Crystals of space group Pmm2: calculated minimum direct gap and effective electron mass

We calculated the minimum direct gap and effective electron mass of 14 crystals of space group Pmm2 with r2SCAN in VASP. The table gives the values. The crystal structures had been relaxed beforehand with PBEsol. Unlike the other columns, the mean atomic mass did not come from the calculations. It followed directly from the formula.

<table>
<tr><th>crystal</th><th>minimum direct gap (eV)</th><th>mean atomic mass (u)</th><th>electron mass (mₑ)</th></tr>
<tr><td>Ba3Ti2SnO9</td><td>3.082</td><td>51.4</td><td>1.560</td></tr>
<tr><td>Ba2LaNbO6</td><td>3.145</td><td>60.2</td><td>1.501</td></tr>
<tr><td>Ba3ZrTi2O9</td><td>2.949</td><td>49.5</td><td>0.812</td></tr>
<tr><td>KLaZr2O6</td><td>4.039</td><td>45.6</td><td>0.709</td></tr>
<tr><td>KLaHf2O6</td><td>4.364</td><td>63.1</td><td>0.671</td></tr>
<tr><td>KLaTi2O6</td><td>2.469</td><td>37.0</td><td>0.654</td></tr>
<tr><td>Ca2HfSnO6</td><td>3.951</td><td>47.3</td><td>0.394</td></tr>
<tr><td>Y2HSe2I</td><td>0.675</td><td>77.3</td><td>0.373</td></tr>
<tr><td>YAl2GaN4</td><td>1.214</td><td>33.6</td><td>0.336</td></tr>
<tr><td>ScTaPb2O6</td><td>3.079</td><td>73.6</td><td>0.328</td></tr>
<tr><td>Al4SbAs2P</td><td>1.066</td><td>51.3</td><td>0.292</td></tr>
<tr><td>Si3Ge3SnC</td><td>0.298</td><td>54.1</td><td>0.246</td></tr>
<tr><td>YAl2InN4</td><td>1.816</td><td>39.2</td><td>0.203</td></tr>
<tr><td>AlGa2InSb4</td><td>0.606</td><td>96.0</td><td>0.043</td></tr>
</table>

Across the table, the minimum direct gap was generally larger for crystals whose effective electron mass was larger. Ba3Ti2SnO9 did not follow this tendency. Its effective electron mass was larger than that of KLaHf2O6 (1.560 mₑ against 0.671 mₑ), yet its minimum direct gap was smaller, at 3.082 eV against 4.364 eV.

Another exception was found for Ba3ZrTi2O9 and Ca2HfSnO6. Although the effective electron mass of Ba3ZrTi2O9 was larger (0.812 mₑ, compared with 0.394 mₑ for Ca2HfSnO6), its minimum direct gap of 2.949 eV was smaller than the 3.951 eV of Ca2HfSnO6. For KLaTi2O6 2.469 eV, KLaZr2O6 4.039 eV, KLaHf2O6 4.364 eV, which differed only in one element taken from further down the same group, the minimum direct gap rose at each step.